## Mean nearest-neighbour distance, elastic constant C12 and density of states at the Fermi level of crystals of space group R-3m

Table lists 6 crystals of space group R-3m with mean nearest-neighbour distance, elastic constant C12 and density of states at the Fermi level, calculated with PBE in the unnamed code.

\begin{tabular}{lrrr}
\hline
crystal & mean nearest-neighbour distance (Å) & C12 (GPa) & DOS at the Fermi level (states/eV per atom) \\
\hline
MgPb & 3.1989 & 27.6 & 0.31 \\
TlPb & 3.5379 & 27.9 & 0.48 \\
GeSn & 2.6618 & 29.1 & 0.18 \\
InPb & 3.4726 & 31.4 & 0.47 \\
InAg3O2 & 2.1389 & 34.4 & 0.08 \\
ScNbC2 & 2.2548 & 112.4 & 0.16 \\
\hline
\end{tabular}

Crystals with a larger mean nearest-neighbour distance mostly have a lower elastic constant C12. Exception: TlPb has the larger mean nearest-neighbour distance (3.5379 Å vs 3.1989 Å for MgPb), but its elastic constant C12 is higher (27.9 GPa vs 27.6 GPa). Averaged over the 3 crystals that contain lead, the elastic constant C12 is 29.0 GPa. Over the rest it is 58.6 GPa. The highest elastic constant C12 belongs to ScNbC2 (112.4 GPa) and the lowest to MgPb (27.6 GPa).